**A survey of mean nearest-neighbour distance, density of states near the Fermi level and work function in films with (001) faces that contain silver**

Listed below are 8 films with (001) faces that contain silver together with their mean nearest-neighbour distance, density of states near the Fermi level and work function, as calculated with r2SCAN in the unnamed code.

| crystal | crystal structure | film | mean nearest-neighbour distance (Å) | DOS within 0.2 eV of the Fermi level (states/eV per atom) | work function (eV) |
|---|---|---|---|---|---|
| Zr2Ag(001) | I4/mmm | 17.9 Å | 3.0038 | 0.99 | 3.728 |
| ZrHfAg(001) | – | 12 Å, Hf at the surface | 2.9760 | 1.45 | 3.849 |
| ZrAg(001) | P4/nmm | 19.6 Å | 2.8970 | 0.88 | 3.983 |
| Al3Cu2Ag(001) | – | 13 Å, Ag at the surface | 2.5543 | 0.26 | 4.170 |
| In2Ag3(001) | – | 10 Å, In at the surface | 2.8674 | 0.40 | 4.192 |
| Ag(001) | – | 12 Å, Ag at the surface | 2.8292 | 0.23 | 4.247 |
| InCu2Ag2Sn(001) | – | 13 Å, In at the surface | 2.7050 | 0.44 | 4.346 |
| Cu2AgSn(001) | Cmcm | 11.0 Å | 2.6850 | 0.34 | 4.497 |

The work function and the mean nearest-neighbour distance broadly run against each other: where the work function is larger, the mean nearest-neighbour distance is usually smaller. Compare Ag(001) with Al3Cu2Ag(001). Although Ag(001) has the larger work function (4.247 eV versus 4.170 eV), its mean nearest-neighbour distance of 2.8292 Å is larger than that of Al3Cu2Ag(001), which is 2.5543 Å.